Data set of crystals that contain carbon with formation energy, mean nearest-neighbour distance and density of states near the Fermi level

In this table, 14 crystals that contain carbon appear with their formation energy, mean nearest-neighbour distance and density of states near the Fermi level. None of the numbers were measured. All were calculated with AM05 in Quantum ESPRESSO 7.5.

| crystal | structure | formation energy (eV/atom) | mean nearest-neighbour distance (Å) | DOS within 0.2 eV of the Fermi level (states/eV per atom) |
|---|---|---|---|---|
| NbVC2 | P-6m2 | -0.3199 | 2.0635 | 0.574 |
| NbWC | P3m1 | -0.3491 | 2.1298 | 0.353 |
| ZrSiCN | P4/mmm | -0.4139 | 2.1587 | 0.165 |
| Zr2RuC | P6_3/mmc | -0.4790 | 2.4078 | 0.673 |
| TaMoCN | P3m1 | -0.5062 | 2.1823 | 0.259 |
| NbVC2 | R-3m | -0.5335 | 2.1228 | 0.427 |
| TaNbC | P3m1 | -0.6068 | 2.1756 | 0.306 |
| ScNbC2 | R-3m | -0.6657 | 2.2346 | 0.162 |
| ZrNbC2 | R-3m | -0.7938 | 2.2570 | 0.312 |
| HfTa2CN2 | P3m1 | -1.1083 | 2.2011 | 0.364 |
| Hf2NbC2N | P3m1 | -1.1275 | 2.2409 | 0.265 |
| ZrHf2C2N | P3m1 | -1.3100 | 2.2782 | 0.166 |
| ZrHfCN | P4/mmm | -1.4615 | 2.2900 | 0.230 |
| Zr2HfCN2 | P3m1 | -1.5781 | 2.2740 | 0.288 |

- The largest mean nearest-neighbour distance in the table belongs to Zr2RuC, at 2.4078 Å, and the smallest to NbVC2 (P-6m2), at 2.0635 Å.
- On the whole, mean nearest-neighbour distance and formation energy move in opposite directions: where the mean nearest-neighbour distance is larger, the formation energy tends to be lower.
- For Zr2RuC and HfTa2CN2 the tendency is reversed: mean nearest-neighbour distance 2.4078 Å against 2.2011 Å, formation energy -0.4790 eV/atom against -1.1083 eV/atom, so Zr2RuC has the larger mean nearest-neighbour distance but the higher formation energy.